In this table, 9 crystals that contain titanium appear with their maximum zone-centre phonon frequency without LO shift, density and mean nearest-neighbour distance. None of the numbers were measured. All were calculated with PBE+U in the unnamed code.

```
crystal     structure  max. phonon at Γ, no LO shift (cm⁻¹)  density (g/cm³)  mean nearest-neighbour distance (Å)
TiSiO4          F-43m                               1051.41            1.843                               1.6619
Zr2TiSiO8        Cmm2                                789.20            4.798                               1.9118
TiGeO4           Cmmm                                773.44            4.970                               1.9330
LiLaZrTiO6       P2/m                                761.75            4.978                               2.1018
KLaZrTiO6        P2/m                                765.72            5.152                               2.1392
Ba2TiPbO6      P4/mmm                                674.33            7.114                               2.2072
HfTiO4          P-4m2                                668.84            7.439                               1.9954
ZrTi2Pb3O9     P4/mmm                                706.18            7.916                               2.1555
HfTi2Pb3O9     P4/mmm                                713.58            8.690                               2.1555
```

At the top end of the maximum zone-centre phonon frequency without LO shift range stands TiSiO4 with 1051.41 cm⁻¹. The bottom end is HfTiO4 with 668.84 cm⁻¹. Across the table, a lower density is mostly found in crystals whose maximum zone-centre phonon frequency without LO shift is higher. Not every pair follows this. HfTi2Pb3O9 has a higher maximum zone-centre phonon frequency without LO shift than Ba2TiPbO6, 713.58 cm⁻¹ against 674.33 cm⁻¹, yet its density is higher: 8.690 g/cm³ against 7.114 g/cm³.